## Table of density, mean nearest-neighbour distance and density of states near the Fermi level for crystals of space group I4/mmm

Below are density, mean nearest-neighbour distance and density of states near the Fermi level for 13 crystals of space group I4/mmm. They come from calculations with PBEsol, carried out in GPAW 26.7.0. The mean atomic mass is not a calculated result. It follows directly from the formula.

| crystal | density (g/cm³) | mean nearest-neighbour distance (Å) | mean atomic mass (u) | DOS within 0.2 eV of the Fermi level (states/eV per atom) |
|---|---|---|---|---|
| GaHg3 | 12.5 | 3.01 | 168 | 0.315 |
| RbCl3 | 3.1 | 2.98 | 48 | 1.446 |
| ScAg2 | 8.0 | 2.88 | 87 | 0.390 |
| Li3Al | 1.2 | 2.84 | 12 | 0.398 |
| LiAu3 | 15.3 | 2.80 | 149 | 0.225 |
| ReGe2 | 12.5 | 2.68 | 110 | 0.518 |
| LaRh2Ge2 | 8.9 | 2.61 | 98 | 0.539 |
| YPd2Si2 | 7.1 | 2.53 | 72 | 0.499 |
| LuPd2Si2 | 9.1 | 2.50 | 89 | 0.495 |
| CaFe2As2 | 6.3 | 2.46 | 60 | 0.505 |
| LuCu2Si2 | 8.0 | 2.46 | 72 | 0.199 |
| Ca2CuCl2O2 | 3.7 | 2.31 | 35 | 0.124 |
| Zr2TaC3 | 9.2 | 2.25 | 67 | 0.239 |

Of all entries, LiAu3 shows the highest density (15.3 g/cm³) and Li3Al the lowest (1.2 g/cm³). There is a tendency for mean atomic mass and density to go up together, with some exceptions. For ScAg2 and Zr2TaC3 the order is different: ScAg2 has the higher mean atomic mass (87 u versus 67 u), while its density (8.0 g/cm³) is lower than that of Zr2TaC3 (9.2 g/cm³). ScAg2 has the heavier atoms, yet it is less dense than Zr2TaC3. The volume per atom settles this: 18.0 Å³ for ScAg2 against 12.0 Å³ for Zr2TaC3. Because density is mass per atom over volume per atom, the larger volume is the whole reason.